### Values of linear thermal expansion coefficient at 300 K, effective electron mass and effective hole mass for crystals of space group R3m

In the following table, 11 crystals of space group R3m are compared by their linear thermal expansion coefficient at 300 K, effective electron mass and effective hole mass, as calculated with PBEsol in Quantum ESPRESSO 7.5.

| crystal | linear thermal expansion at 300 K (×10⁻⁶/K) | electron mass (mₑ) | hole mass (mₑ) |
|---|---|---|---|
| RbBrO3 | 54.90 | 0.73 | 1.88 |
| AlBN2 | 4.83 | 0.42 | 0.85 |
| MgCdS2 | 4.37 | 0.18 | 0.44 |
| AlBP2 | 4.02 | 0.32 | 0.34 |
| InAlN2 | 3.86 | 0.13 | 0.33 |
| MgHgS2 | 3.04 | 0.10 | 0.25 |
| AlInP2 | 4.02 | 0.32 | 0.25 |
| B2SbAs | 4.70 | 0.30 | 0.22 |
| AlBAs2 | 5.22 | 0.32 | 0.22 |
| ZnCdTe2 | 7.19 | 0.07 | 0.16 |
| AlInAs2 | 4.91 | 0.04 | 0.09 |

Values of the linear thermal expansion coefficient at 300 K extend from 54.90 ×10⁻⁶/K in the case of RbBrO3 to 3.04 ×10⁻⁶/K in the case of MgHgS2. Knowing the effective electron mass of a crystal in this table gives little indication of its linear thermal expansion coefficient at 300 K. In the series AlBN2 4.83 ×10⁻⁶/K, AlBP2 4.02 ×10⁻⁶/K, AlBAs2 5.22 ×10⁻⁶/K, where one element is replaced by the next one down in the same group, the linear thermal expansion coefficient at 300 K does not change in a single direction.